Calculated volume per atom and density for elemental crystals

The table lists the volume per atom and density of 9 elemental crystals, calculated with r2SCAN+D3(BJ) in VASP 6.6.1.

```
crystal	volume per atom (Å³)	density (g/cm³)
Ba (bcc)	62.99	3.6
Y (diamond)	39.24	3.8
Ba (Pm-3m)	58.33	3.9
I (Cmce)	41.68	5.1
V (hcp)	13.37	6.3
Sn (I4/mmm)	26.81	7.4
Bi (C2/m)	32.96	10.5
Rh (fcc)	13.59	12.6
Os (fcc)	13.98	22.6
```

As a tendency, the density was lower for crystals with a larger volume per atom. Against this tendency, the density of Bi (10.5 g/cm³) was higher than that of V (6.3 g/cm³), even though its volume per atom was larger (32.96 Å³ against 13.37 Å³). Although Bi had the larger volume per atom, it was the denser of the two because its atoms were heavier on average, at 208.98 u against 50.94 u for V. The highest density was found for Os, at 22.6 g/cm³. The lowest density belonged to Ba (bcc), at 3.6 g/cm³.